### Longitudinal speed of sound, bulk modulus, minimum direct gap and shear modulus for crystals that contain lead: calculated values

The table below lists longitudinal speed of sound, bulk modulus, minimum direct gap and shear modulus for 9 crystals that contain lead, all calculated with PBEsol in VASP.

| crystal | structure | longitudinal speed of sound (km/s) | bulk modulus (GPa) | minimum direct gap (eV) | shear modulus (GPa) |
|---|---|---|---|---|---|
| ScPb2SbO6 | P4/mmm | 5.671 | 157.97 | 2.172 | 85 |
| ScNbPb2O6 | Amm2 | 4.718 | 109.17 | 2.661 | 49 |
| CaZr2PbO6 | Amm2 | 5.633 | 121.82 | 3.311 | 60 |
| Ba3PbS4 | Pm-3m | 4.051 | 48.39 | 1.698 | 26 |
| CaPbC2O6 | R-3 | 4.883 | 74.93 | 4.176 | 26 |
| NbRhPb | half-Heusler | 4.580 | 160.84 | 1.015 | 55 |
| WMoPb2O8 | I-4 | 3.766 | 74.59 | 2.852 | 26 |
| Si4GePbN8 | F-43m | 8.582 | 247.23 | 1.945 | 159 |
| Cd3PbTe4 | P-43m | 2.705 | 36.74 | 1.281 | 5 |

On the whole, the shear modulus follows the longitudinal speed of sound: a crystal with a higher longitudinal speed of sound usually has a higher shear modulus. The tendency does not hold for CaPbC2O6 and NbRhPb. The longitudinal speed of sound is 4.883 km/s for CaPbC2O6 and 4.580 km/s for NbRhPb, while the shear modulus is 26 GPa and 55 GPa respectively, so the shear modulus of CaPbC2O6 is lower.